**Crystals of space group P-6 that contain carbon: calculated formation energy, density and lattice parameter a**

Here you find 7 crystals of space group P-6 that contain carbon with their formation energy, density and lattice parameter a, each calculated with MACE-MPA-0 in MACE.

```
crystal    formation energy (eV/atom)  density (g/cm³)  a (Å)
TaRuC2                         0.4271             11.3   5.19
Ca2Hg2TeC                     −0.0271              7.1   7.71
TaNbC2                        −0.0660              9.9   5.35
Sr2Hg2TeC                     −0.0803              7.3   8.01
TaNb5C6                       −0.0875              8.0   5.35
HfMoCN                        −0.5570             10.5   5.27
TaNbCN                        −0.5652             10.5   5.23
```

The density and the lattice parameter a mostly move in opposite directions: where the density is higher, the lattice parameter a is usually smaller. Sr2Hg2TeC does not fit this tendency: its density is higher than that of Ca2Hg2TeC (7.3 g/cm³ against 7.1 g/cm³), yet its lattice parameter a is larger, 8.01 Å against 7.71 Å.